The following 9 crystals of four elements were calculated with PBE in the unnamed code, and the table gives their volume per atom, Poisson's ratio, longitudinal speed of sound and effective electron mass.

| crystal | structure | volume per atom (Å³) | Poisson's ratio | longitudinal speed of sound (km/s) | electron mass (mₑ) |
|---|---|---|---|---|---|
| ScAlGa2N4 | Cm | 9.892 | 0.24 | 8.21 | 0.356 |
| MgZnSnO4 | Imma | 11.824 | 0.33 | 6.34 | 0.212 |
| Mg4Si3SnN8 | P3m1 | 11.840 | 0.28 | 8.03 | 0.226 |
| AlGa4InN6 | Cm | 12.201 | 0.26 | 7.14 | 0.159 |
| WMoPb2O8 | I-4 | 15.627 | 0.34 | 3.63 | 1.201 |
| CaMg2AsN | C2/m | 21.683 | 0.28 | 5.43 | 0.171 |
| ZnCd5SeS5 | P3m1 | 25.632 | 0.35 | 4.05 | 0.114 |
| Zn4Cd3HgSe8 | R3m | 26.655 | 0.33 | 3.66 | 0.046 |
| ZrAsPS6 | Pm | 27.225 | 0.27 | 3.33 | 0.754 |

The largest volume per atom in the table belongs to ZrAsPS6 (27.225 Å³), the smallest to ScAlGa2N4 (9.892 Å³). A larger volume per atom mostly goes with a lower longitudinal speed of sound in this set.

A counterexample is ZnCd5SeS5 against WMoPb2O8: its volume per atom is larger (25.632 Å³ against 15.627 Å³), but its longitudinal speed of sound of 4.05 km/s is higher than the 3.63 km/s of WMoPb2O8. The mean volume per atom is 13.904 Å³ over the 4 crystals that contain nitrogen and 21.393 Å³ over all other entries.